Bulk modulus and Young's modulus of crystals of space group Cm that contain sulfur

We worked through 17 crystals of space group Cm that contain sulfur in UPET, computing the bulk modulus and Young's modulus of each with PET-OMAD-S, and the results went into the table below.

```
crystal        bulk modulus (GPa)  Young's modulus (GPa)
K3NaAg8S6                      35                   26.2
Mg4Te2SeS                      41                   34.2
Mg5CdTe3Se2S                   41                   33.2
Mg2TeS                         42                   37.7
Cd4Te3S                        43                   36.7
Mg6TeSe2S3                     48                   40.0
Cd6Te2Se3S                     48                   38.9
Cd3Pb9Te6SeS5                  49                   53.7
Cd2Cu4Sn2Te7S                  50                   47.2
Cd6TeSe3S2                     52                   40.7
Mg5HgSe2S4                     53                   40.3
Zn2Cd2HgSeS4                   63                   57.8
Zn2Cd2SeS3                     63                   61.0
MgZn3Hg2S6                     65                   58.1
AlInS3                         66                   74.9
Zn5HgSe2S4                     68                   74.4
TaNbSbPS2                      90                  131.4
```

As a tendency rather than a strict rule, the crystals with the higher bulk moduli also had the higher Young's moduli. Mg5HgSe2S4 and Cd3Pb9Te6SeS5 were among the cases that broke the trend. With 53 GPa, Mg5HgSe2S4 had a bulk modulus that was higher than the 49 GPa of Cd3Pb9Te6SeS5, and still its Young's modulus of 40.3 GPa was lower than the 53.7 GPa of Cd3Pb9Te6SeS5. Looking down the Young's modulus column, TaNbSbPS2 came out on top with 131.4 GPa, while K3NaAg8S6 was at the other end with 26.2 GPa.